Calculated effective hole mass, minimum direct gap and effective electron mass of crystals of space group P3m1

Below are 6 crystals of space group P3m1. For each, effective hole mass, minimum direct gap and effective electron mass were calculated with PBE, using FLEUR MaX-R8.1. The crystal structures were relaxed beforehand with r2SCAN, a different method.

| crystal | hole mass (mₑ) | minimum direct gap (eV) | electron mass (mₑ) |
|---|---|---|---|
| LaScO3 | 2.04 | 3.747 | 1.077 |
| GaAlAs2 | 0.17 | 0.991 | 0.076 |
| GaB2PN2 | 0.39 | 1.262 | 0.419 |
| HfSiC2 | 0.93 | 1.357 | 0.348 |
| InB2PN2 | 0.31 | 0.387 | 0.212 |
| ZrSiC2 | 0.38 | 0.888 | 0.247 |

Crystals with a larger effective electron mass mostly have a larger effective hole mass as well. Compare GaB2PN2 and HfSiC2. For GaB2PN2, the effective electron mass is 0.419 mₑ, for HfSiC2 it is 0.348 mₑ. So the effective electron mass of GaB2PN2 is larger. But the effective hole mass of GaB2PN2, 0.39 mₑ, is smaller than that of HfSiC2, 0.93 mₑ. The effective electron mass is largest for LaScO3 (1.077 mₑ) and smallest for GaAlAs2 (0.076 mₑ).